**Calculated density and band gap of crystals that contain sulfur**

This table contains 9 crystals that contain sulfur. Their density and band gap were not taken from experiment but calculated with PBEsol in GPAW. It is usually found that PBEsol gives band gaps smaller than those measured.

```
crystal	structure	density (g/cm³)	band gap (eV)
VSnS4	Cmmm	4.1	0.0
Lu2MgS4	spinel	5.2	1.7
InS	I4/mcm	5.1	0.0
AgS3	Im-3m	5.1	0.0
ZnPb4Te3S2	C2/m	7.8	0.0
Ba2VCrS6	P-3m1	4.5	0.0
Pb2TeS	P-4m2	6.0	0.0
Hg4Se3S	Cm	7.9	0.0
KSnS2	R-3m	3.7	0.0
```

From these values, no systematic dependence of the density on the band gap can be identified. Among the listed crystals, the density of Hg4Se3S is highest and that of KSnS2 is lowest, with 7.9 g/cm³ and 3.7 g/cm³ respectively.